### Computed density of states near the Fermi level, volume per atom and density for a set of crystals that contain molybdenum

The table lists the density of states near the Fermi level, volume per atom and density of 10 crystals that contain molybdenum. We calculate all values with LDA in VASP 6.6.1.

| crystal | structure | DOS within 0.2 eV of the Fermi level (states/eV per atom) | volume per atom (Å³) | density (g/cm³) |
|---|---|---|---|---|
| CaMoTe2Cl | I-4m2 | 0.810 | 27.192 | 5.2 |
| HfMoTeS3 | P3m1 | 0.598 | 19.919 | 6.9 |
| TiMoCN | P3m1 | 0.491 | 9.569 | 7.4 |
| Cr3MoN2 | Imm2 | 0.728 | 9.884 | 7.8 |
| VCrMo2N4 | P-3m1 | 0.499 | 8.910 | 8.2 |
| ReMoTe2C2 | P2/m | 0.471 | 16.972 | 9.2 |
| Nb3AlRhMo3 | Pmm2 | 1.177 | 15.553 | 9.3 |
| ZrTiIrMo | F-43m | 0.813 | 15.794 | 11.2 |
| TiNiWMo | F-43m | 1.222 | 13.945 | 11.5 |
| TaW5Mo2 | I4/mmm | 0.455 | 15.521 | 17.3 |

TiNiWMo has the highest density of states near the Fermi level in the table (1.222 states/eV per atom), and TaW5Mo2 has the lowest density of states near the Fermi level (0.455 states/eV per atom). Across the table, the density of states near the Fermi level gives no clear indication of the volume per atom. With almost equal density of states near the Fermi level, 0.810 states/eV per atom for CaMoTe2Cl and 0.813 states/eV per atom for ZrTiIrMo, the two crystals still differ clearly in volume per atom: 27.192 Å³ against 15.794 Å³.